# Table of distance to the site's neighbours and density of states near the Fermi level for point defects in crystals that contain selenium

Below are 8 point defects in crystals that contain selenium with their distance to the site's neighbours and density of states near the Fermi level. The values come from calculations with PBEsol, run in GPAW.

<table>
<tr><th>crystal</th><th>crystal structure</th><th>defect</th><th>mean distance to neighbours (Å)</th><th>DOS within 0.4 eV of the Fermi level (states/eV per atom)</th></tr>
<tr><td>NbSe2</td><td>–</td><td>12.5% P, sheet</td><td>2.4135</td><td>0.49</td></tr>
<tr><td>HfTaSe4</td><td>–</td><td>12.5% Cl, sheet</td><td>2.6159</td><td>0.40</td></tr>
<tr><td>TiSe2</td><td>–</td><td>8.33% Sc, sheet</td><td>2.6393</td><td>0.26</td></tr>
<tr><td>Ti3Te2Se2</td><td>Pm</td><td>12.5% Br</td><td>2.6712</td><td>0.62</td></tr>
<tr><td>GeSnSe4</td><td>–</td><td>25% Sb, sheet</td><td>2.7039</td><td>0.23</td></tr>
<tr><td>NbSeS</td><td>–</td><td>14.3% Bi, sheet</td><td>2.8026</td><td>0.47</td></tr>
<tr><td>TiWBSe</td><td>P-6m2</td><td>I-doped, cell of 32 atoms</td><td>2.8705</td><td>0.44</td></tr>
<tr><td>TiSnSe4</td><td>–</td><td>4.17% Bi, sheet</td><td>2.8875</td><td>0.28</td></tr>
</table>

The largest value of the distance to the site's neighbours is 2.8875 Å, for TiSnSe4 with 4.17% Bi. The smallest is 2.4135 Å, for NbSe2 with 12.5% P. The distance to the site's neighbours and the density of states near the Fermi level show no clear relation in this table. Among the crystals, 4 contain titanium. On average, their distance to the site's neighbours is 2.7671 Å. The remaining crystals average 2.6340 Å.